### A table of density and mean nearest-neighbour distance for crystals that contain antimony

The following table gives calculated values for the density and mean nearest-neighbour distance of 12 crystals that contain antimony. The calculations were carried out in MACE 0.3.16 with MACE-MPA-0+D3(BJ). We should point out that the mean atomic mass is simply obtained from the formula and was not calculated.

```
crystal      structure  density (g/cm³)  mean atomic mass (u)  mean nearest-neighbour distance (Å)
Ca4Sb2O         I4/mmm              4.0                 59.98                                 2.66
Mg3Sb2           P-3m1              4.1                 63.29                                 2.87
Ga2SbP          Pmn2_1              5.0                 73.05                                 2.43
SbAsP2              P1              5.0                 64.66                                 2.44
NaSbSe2           R-3m              5.0                 75.67                                 2.91
Sb4Se3S3        P2_1/m              5.3                 82.01                                 2.60
AlIn4Sb5          Imm2              5.4                109.51                                 2.75
Ga2InSb3          P3m1              5.6                103.26                                 2.69
GaInSb2          P-4m2              5.6                107.02                                 2.71
InSbSe3           C2/m              6.2                 94.70                                 2.76
GeSbTe3            R-3              6.2                115.44                                 2.68
Bi2Sb2Se3S3         Cm              6.4                 99.46                                 2.82
```

- The density ranges from 4.0 g/cm³ for Ca4Sb2O to 6.4 g/cm³ for Bi2Sb2Se3S3.
- The table suggests a connection between density and mean atomic mass. Crystals with a higher density usually show a higher mean atomic mass as well.
- The trend does not hold for InSbSe3 and AlIn4Sb5. Although the density of InSbSe3 is higher (6.2 g/cm³ compared with 5.4 g/cm³), its mean atomic mass of 94.70 u is lower than the 109.51 u of AlIn4Sb5.
- Density is mean atomic mass over volume per atom, and both quantities matter. The atoms of AlIn4Sb5 are heavier than those of InSbSe3, but they also occupy more space, 33.425 Å³ against 25.547 Å³. This larger volume per atom is what makes AlIn4Sb5 the less dense of the two.